# Calculated elastic constant C11, maximum zone-centre phonon frequency without LO shift, transverse speed of sound and bulk modulus of crystals that contain magnesium

For 9 crystals that contain magnesium, the elastic constant C11, maximum zone-centre phonon frequency without LO shift, transverse speed of sound and bulk modulus were calculated with MACE-MPA-0 using MACE 0.3.16. The results are given in the table.

```
crystal	structure	C11 (GPa)	max. phonon at Γ, no LO shift (cm⁻¹)	transverse speed of sound (km/s)	bulk modulus (GPa)
Mg2ScAl3O8	R-3m	303	690	5.040	172
Mg2Co3Cu3C2	P-4m2	284	526	3.029	160
MgCdSn2O6	R3	258	601	3.009	134
MgSiN2	R3m	251	1026	4.527	141
MgZnGa4O8	F-43m	222	651	3.637	164
Mg2Co	P6_222	106	282	2.641	65
MgCd2SeS2	P3m1	75	326	1.919	48
Mg6TeS5	P3m1	70	367	2.526	49
BaMgGa	P4/nmm	44	202	1.842	24
```

A higher bulk modulus is mostly accompanied by a higher transverse speed of sound in this table. One deviation concerns Mg2Co3Cu3C2 and MgSiN2: with 160 GPa against 141 GPa, Mg2Co3Cu3C2 has the higher bulk modulus, yet its transverse speed of sound, 3.029 km/s, is lower than the 4.527 km/s of MgSiN2.

A mean bulk modulus of 157 GPa is found for the 3 crystals that contain oxygen, and one of 81 GPa for the rest. With 172 GPa, the bulk modulus of Mg2ScAl3O8 is the highest in the set. With 24 GPa, that of BaMgGa is the lowest.